This table gives calculated Debye temperature and density of 9 crystals of four elements. The calculations were done with MACE-MPA-0 in MACE.

\begin{tabular}{lrrr}
\hline
crystal & structure & elastic Debye temperature (K) & density (g/cm³) \\
\hline
Ti2Nb2C3N & I4/mmm & 802.54 & 6.5 \\
TiNbCN & Pmm2 & 560.06 & 6.4 \\
HfSiCN & P4/mmm & 533.52 & 8.9 \\
SrCaRu2O6 & P4/mmm & 422.58 & 5.7 \\
Dy2TaNbO8 & P2 & 406.32 & 8.0 \\
Co3Cu2Ag2Rh & P1 & 310.06 & 9.6 \\
Mg3CdTe3S & Pmm2 & 201.96 & 3.9 \\
Cd2Pb3SeS4 & R3m & 181.14 & 7.0 \\
Na4PtRuSb4 & C2/m & 159.19 & 5.6 \\
\hline
\end{tabular}

The Debye temperature ranges from 159.19 K for Na4PtRuSb4 to 802.54 K for Ti2Nb2C3N. The table shows no clear relation between Debye temperature and density.